### Point defects in crystals that contain gallium and their outward shift of the neighbours, density of states near the Fermi level, maximum shift of a host atom and defect formation energy

Listed below are 7 point defects in crystals that contain gallium together with their outward shift of the neighbours, density of states near the Fermi level, maximum shift of a host atom and defect formation energy. These values were obtained from calculations with r2SCAN performed in VASP 6.6.1.

```
crystal,crystal structure,defect,mean outward shift of neighbours (Å),DOS within 0.4 eV of the Fermi level (states/eV per atom),max. shift of a host atom (Å),defect formation energy (eV)
Ti2Ga2PtRh,P-6m2,"Ga-on-Ti antisite, cell of 36 atoms",0.01,0.58,0.11,1.539
GaInTe2,R-3m,"Te vacancy, cell of 27 atoms",-0.29,0.39,0.77,1.639
Hf4AlGaN2,P-6m2,"Al vacancy, cell of 31 atoms",-0.01,0.38,0.06,3.233
GaCuS2,P4/mmm,"Cu-on-S antisite (next to 2 Cu and 4 Ga), cell of 32 atoms",-0.03,0.37,0.08,2.195
Ga2InAu2,P6_3/mmc,"Au-on-Ga antisite, cell of 30 atoms",0.16,0.32,0.20,0.596
KGa2In2,I4/mmm,"K-on-In antisite, cell of 25 atoms",0.25,0.30,0.30,1.156
AlGa2Sb2P,P3m1,"Al-on-Sb antisite (next to 1 Al and 3 Ga), cell of 24 atoms",-0.07,0.18,0.12,1.844
```

The defect formation energy ranged from 0.596 eV for the Au-on-Ga antisite in Ga2InAu2 to 3.233 eV for the Al vacancy in Hf4AlGaN2. On the whole, the maximum shift of a host atom decreased as the defect formation energy increased, so that crystals with a higher defect formation energy mostly had a smaller maximum shift of a host atom. A comparison of the Te vacancy in GaInTe2 and the Au-on-Ga antisite in Ga2InAu2 gave a contrary result: the Te vacancy in GaInTe2 had a higher defect formation energy (1.639 eV, against 0.596 eV for the Au-on-Ga antisite in Ga2InAu2), but its maximum shift of a host atom was larger (0.77 Å, against 0.20 Å). A mean defect formation energy of 1.130 eV was found for the 3 crystals that contain indium, and one of 2.203 eV for the rest. Only neutral defects were considered, and the pure elements served as the reservoir for exchanged atoms.